We calculated maximum atomic spin moments for 8 crystals that contain manganese with RPBE, using SIESTA, and put the results in the table below. All structures had already been relaxed with PBE before these calculations. Just to be clear, the mean atomic mass comes from the formula, not from the calculations.

| crystal | structure | max. spin moment of an atom (μB) | mean atomic mass (u) |
|---|---|---|---|
| Li2Mn3CoO8 | R-3m | 2.5 | 26.12 |
| Mn2SeS | C222 | 4.2 | 55.23 |
| SrMnO3 | I4/mcm | 2.5 | 38.11 |
| MnFeCo | Fmm2 | 2.0 | 56.57 |
| MnHgS2 | Cm | 4.5 | 79.91 |
| MnFe2CoNi8 | Pmm2 | 3.4 | 57.93 |
| TiMnO3 | R-3 | 4.3 | 30.16 |
| LaMnO3 | R-3c | 3.7 | 48.37 |

The range of maximum atomic spin moment runs from 2.0 μB for MnFeCo up to 4.5 μB for MnHgS2. Sorting by maximum atomic spin moment doesn't put mean atomic mass in any recognisable order here. Take the 3 crystals that contain cobalt: mean maximum atomic spin moment 2.6 μB. The others: mean maximum atomic spin moment 3.8 μB.